Crystals that contain tungsten: mean nearest-neighbour distance and density of states near the Fermi level

I calculated the mean nearest-neighbour distance and density of states near the Fermi level for 18 crystals that contain tungsten with PBEsol, using GPAW, and put the results in the table below.

| crystal | structure | mean nearest-neighbour distance (Å) | DOS within 0.2 eV of the Fermi level (states/eV per atom) |
|---|---|---|---|
| Co2W | I4/mmm | 2.5010 | 1.46 |
| Ti2W3 | C2/m | 2.7174 | 1.09 |
| TiWGe | P-62m | 2.5866 | 0.88 |
| Re7W | Pmmm | 2.7289 | 0.81 |
| TiAlPtW | P4mm | 2.6786 | 0.77 |
| ZnNiW6 | Pm-3 | 2.5229 | 0.74 |
| NbWSe4 | Cmmm | 2.5006 | 0.69 |
| WMo | Cmmm | 2.7211 | 0.54 |
| CoNiW2Si2 | R-3m | 2.4068 | 0.51 |
| Zr2HfWSi4 | Pm | 2.5429 | 0.49 |
| W3Mo | R-3m | 2.7246 | 0.49 |
| ZrW3Si5 | Cm | 2.5635 | 0.40 |
| PtWO4 | Cmmm | 1.9616 | 0.38 |
| Ta3W2C5 | C2/m | 2.1771 | 0.38 |
| NbVWSi6 | Fmm2 | 2.5920 | 0.32 |
| NbWSi3C5 | P3m1 | 1.9289 | 0.32 |
| W2MoSi3Ge3 | Cm | 2.6138 | 0.15 |
| W2MoSi4Ge2 | Fmm2 | 2.6006 | 0.11 |

In this set, knowing the density of states near the Fermi level doesn't tell you much about the mean nearest-neighbour distance. Taking the 7 crystals that contain silicon as one group, their mean density of states near the Fermi level is 0.33 states/eV per atom, while the other crystals average 0.75 states/eV per atom.